Volume per atom and density in crystals that contain cadmium

This table covers 12 crystals that contain cadmium. It gives their volume per atom and density, calculated with PBE. The program was VASP 6.6.1. The mean atomic mass is taken directly from the formula.

```
crystal	volume per atom (Å³)	density (g/cm³)	mean atomic mass (u)
Hf4Cd (Im-3m)	26.59	10.3	165.3
VCd (P4/mmm)	16.89	8.0	81.7
Cd2SO (R-3m)	17.06	6.6	68.2
Zr2CdSnTe4 (I-42m)	29.86	6.4	115.5
Cd4Se3 (P-43m)	28.25	5.8	98.1
Cd3TeSe2 (P6_3mc)	31.96	5.4	103.8
ZnCd3Te2 (P6/mmm)	34.36	5.3	109.6
Be3CdSe4 (Cm)	20.02	4.7	56.9
Cd2S5 (C2)	25.54	3.6	55.0
Mg3CdS4 (I4/mmm)	18.65	3.5	39.2
BeCdS4 (I222)	20.13	3.4	41.6
Be3CdS4 (P-4m2)	17.02	3.3	33.5
```

The density is highest for Hf4Cd, 10.3 g/cm³, and lowest for Be3CdS4, 3.3 g/cm³. The density and the mean atomic mass tend to rise together. A higher density usually comes with a higher mean atomic mass.

Compare Cd2SO and ZnCd3Te2. The density of Cd2SO is higher: 6.6 g/cm³ against 5.3 g/cm³. But its mean atomic mass is lower: 68.2 u against 109.6 u. Heavier atoms raise density. Larger volume per atom lowers it. In ZnCd3Te2 the second effect wins: its volume per atom is 34.36 Å³, while that of Cd2SO is 17.06 Å³. So ZnCd3Te2 is less dense. The mean density is 4.1 g/cm³ for the 5 crystals that contain sulfur, and 6.6 g/cm³ for the rest.